We calculated the volume per atom and density of 20 crystals that contain tin with PBE+D3(BJ). The runs were done in VASP 6.6.1. The table below collects the results.

\begin{tabular}{lrrr}
\hline
crystal & structure & volume per atom (Å³) & density (g/cm³) \\
\hline
MgSnP2 & R3m & 24.7 & 3.4 \\
PtSnTe4 & P2/m & 26.9 & 8.5 \\
SnTeS & Pm & 26.4 & 5.8 \\
SnPb3O4 & Pm & 18.9 & 8.8 \\
W3SnSe4S4 & Pmm2 & 20.1 & 7.7 \\
VSnPbC & Pmm2 & 21.3 & 7.6 \\
MoSnSe2S2 & Cm & 21.0 & 5.8 \\
GeSn2O2 & I-4m2 & 19.7 & 5.8 \\
MoSnSe3S & P3m1 & 21.4 & 6.2 \\
CdSn2O3 & Cmm2 & 17.0 & 6.5 \\
ZrSnP2I2 & Pm & 27.5 & 5.3 \\
ReSnSe4 & P-6m2 & 22.3 & 7.7 \\
SrHg2SnO5 & P3m1 & 14.1 & 9.0 \\
CdSnS3 & R3m & 21.7 & 5.0 \\
NbSn2S6 & P-3m1 & 21.1 & 4.6 \\
SnSeS & R3m & 22.6 & 5.6 \\
Ti2NbSnS8 & P-1 & 19.6 & 4.0 \\
MgSnN2 & R3m & 14.1 & 5.0 \\
NaSn2 & Fd-3m & 28.7 & 5.0 \\
ReSnSe2S2 & P-6m2 & 21.0 & 6.9 \\
\hline
\end{tabular}

In this set, the density does not follow the volume per atom in any clear way. The relation used is simple. Density equals the mean atomic mass divided by the volume per atom. In units of u and Å³, the result times 1.6605 is in g/cm³.